Below are mean nearest-neighbour distance, formation energy and density of 12 crystals of space group R3m that contain tellurium, calculated with LDA using CP2K. Mean atomic mass comes straight from the formula, not from the calculations.

```json
[
  {"crystal": "Hg4PbTe4Se", "mean nearest-neighbour distance (Å)": 2.776, "formation energy (eV/atom)": -0.12, "density (g/cm³)": 7.694, "mean atomic mass (u)": 160},
  {"crystal": "YBiTeSe", "mean nearest-neighbour distance (Å)": 2.947, "formation energy (eV/atom)": -0.71, "density (g/cm³)": 7.266, "mean atomic mass (u)": 126},
  {"crystal": "Bi2Sb2Te3Se3", "mean nearest-neighbour distance (Å)": 2.965, "formation energy (eV/atom)": -0.24, "density (g/cm³)": 7.262, "mean atomic mass (u)": 128},
  {"crystal": "InSb3Te6", "mean nearest-neighbour distance (Å)": 2.997, "formation energy (eV/atom)": -0.16, "density (g/cm³)": 6.710, "mean atomic mass (u)": 125},
  {"crystal": "Ga2GeTe4", "mean nearest-neighbour distance (Å)": 2.760, "formation energy (eV/atom)": -0.18, "density (g/cm³)": 6.640, "mean atomic mass (u)": 103},
  {"crystal": "Zn4PbTe4Se", "mean nearest-neighbour distance (Å)": 2.596, "formation energy (eV/atom)": -0.36, "density (g/cm³)": 6.114, "mean atomic mass (u)": 106},
  {"crystal": "Cd4PbTe4Se", "mean nearest-neighbour distance (Å)": 2.765, "formation energy (eV/atom)": -0.31, "density (g/cm³)": 6.068, "mean atomic mass (u)": 125},
  {"crystal": "AlSbTe2Se", "mean nearest-neighbour distance (Å)": 2.798, "formation energy (eV/atom)": -0.34, "density (g/cm³)": 6.008, "mean atomic mass (u)": 97},
  {"crystal": "Sc4SbAs3Te4Se8", "mean nearest-neighbour distance (Å)": 2.695, "formation energy (eV/atom)": -0.79, "density (g/cm³)": 5.750, "mean atomic mass (u)": 83},
  {"crystal": "In4TeSe2S", "mean nearest-neighbour distance (Å)": 2.648, "formation energy (eV/atom)": -0.46, "density (g/cm³)": 5.610, "mean atomic mass (u)": 97},
  {"crystal": "Sn4TeSeS6", "mean nearest-neighbour distance (Å)": 2.596, "formation energy (eV/atom)": -0.40, "density (g/cm³)": 5.047, "mean atomic mass (u)": 73},
  {"crystal": "Mg5Te4S", "mean nearest-neighbour distance (Å)": 2.670, "formation energy (eV/atom)": -0.90, "density (g/cm³)": 3.585, "mean atomic mass (u)": 66}
]
```

The mean nearest-neighbour distance grows steadily down the group: Zn4PbTe4Se 2.596 Å, Cd4PbTe4Se 2.765 Å, Hg4PbTe4Se 2.776 Å. Crystals with a larger mean nearest-neighbour distance mostly have a higher density too. InSb3Te6 and Hg4PbTe4Se go against this: InSb3Te6 has the larger mean nearest-neighbour distance (2.997 Å vs 2.776 Å), yet its density is lower (6.710 g/cm³ vs 7.694 g/cm³).